The table below lists the defect formation energy and maximum shift of a host atom of 6 lead interstitials, as I calculated them with PBEsol in the unnamed code.

```
crystal	crystal structure	defect	defect formation energy (eV)	max. shift of a host atom (Å)
HfTiPb2O6	Pmm2	Pb interstitial, cell of 31 atoms	6.51	1.021
Pb7Se2S5	C2/m	Pb interstitial, cell of 29 atoms	2.69	1.457
Pb4TeSe3	Cmmm	Pb interstitial, cell of 33 atoms	2.46	1.394
Pb7Te5S2	R-3m	Pb interstitial, cell of 43 atoms	2.38	1.205
Sn2Pb5Se3S4	Imm2	Pb interstitial, cell of 29 atoms	2.26	0.982
MgZr2PbS6	Pmm2	Pb interstitial, cell of 31 atoms	0.22	0.483
```

In this table the largest maximum shift of a host atom belongs to the Pb interstitial in Pb7Se2S5, with 1.457 Å, and the smallest maximum shift of a host atom to the Pb interstitial in MgZr2PbS6, with 0.483 Å. I find that a larger maximum shift of a host atom usually goes with a higher defect formation energy here. The tendency does not hold for the Pb interstitial in Pb4TeSe3 and the Pb interstitial in HfTiPb2O6. The maximum shift of a host atom of the Pb interstitial in Pb4TeSe3 is larger (1.394 Å against 1.021 Å), but its defect formation energy (2.46 eV) is lower than that of the Pb interstitial in HfTiPb2O6 (6.51 eV).

The defects are neutral, and their energies are for atoms exchanged with the pure elements.